**Calculated elastic constant C12 and volume per atom of crystals that contain mercury**

The table below lists 7 crystals that contain mercury with their elastic constant C12 and volume per atom, all calculated with PBE in Quantum ESPRESSO 7.5.

| crystal | structure | C12 (GPa) | volume per atom (Å³) |
|---|---|---|---|
| Mg3HgSeS3 | P3m1 | 42.26 | 24.9 |
| HgF2 | fluorite | 61.87 | 15.0 |
| HgSiPN | P3m1 | 51.12 | 17.7 |
| CaHg | CsCl type | 26.83 | 27.4 |
| Cd3HgSeS3 | P3m1 | 42.02 | 27.3 |
| BaHg | CsCl type | 16.51 | 37.2 |
| SrHg | CsCl type | 19.18 | 32.1 |

Sorting the crystals by elastic constant C12 gives exactly the reverse of the order by volume per atom, with no exceptions. We can follow one group of the periodic table in the series CaHg 27.4 Å³, SrHg 32.1 Å³, BaHg 37.2 Å³. With each step down, the volume per atom rises.

The densities may be slightly low, since PBE usually gives volumes slightly larger than measured. One limit to keep in mind: calculations of this kind do not show whether a crystal can be made, and some of these exist only on paper.